We calculated the mean nearest-neighbour distance and Fermi velocity of 7 crystals of space group P4/mmm. The method was r2SCAN+SOC. The program was the unnamed code. The results are collected in the table below. One column is different from the others. The mean atomic mass comes from the formula, not from the calculations.

| crystal | mean nearest-neighbour distance (Å) | mean atomic mass (u) | mean Fermi velocity (×10⁵ m/s) |
|---|---|---|---|
| CuAu | 2.691 | 130 | 10.680 |
| CuMo | 2.572 | 80 | 5.868 |
| Ti2GaMo | 2.723 | 65 | 3.824 |
| TaNbC2 | 2.235 | 74 | 8.916 |
| PdMoSi2 | 2.594 | 65 | 3.994 |
| HgPbTeS | 2.936 | 142 | 6.406 |
| Ti2NiMo | 2.662 | 63 | 3.108 |

Now compare the Fermi velocity with the mean atomic mass. Crystals with a higher Fermi velocity mostly have a higher mean atomic mass as well. This is a tendency, not a strict rule. Be careful with this trend. For CuAu, the Fermi velocity is 10.680 ×10⁵ m/s and the mean atomic mass is 130 u. For HgPbTeS, the Fermi velocity is 6.406 ×10⁵ m/s and the mean atomic mass is 142 u. Here the higher Fermi velocity comes with a mean atomic mass that is lower.

Some crystals contain molybdenum. There are 4 of them. On average, their Fermi velocity is 4.199 ×10⁵ m/s. For the others, the average is 8.667 ×10⁵ m/s. Which crystal has the highest Fermi velocity? The answer is CuAu, with 10.680 ×10⁵ m/s. The lowest Fermi velocity is found for Ti2NiMo, with 3.108 ×10⁵ m/s.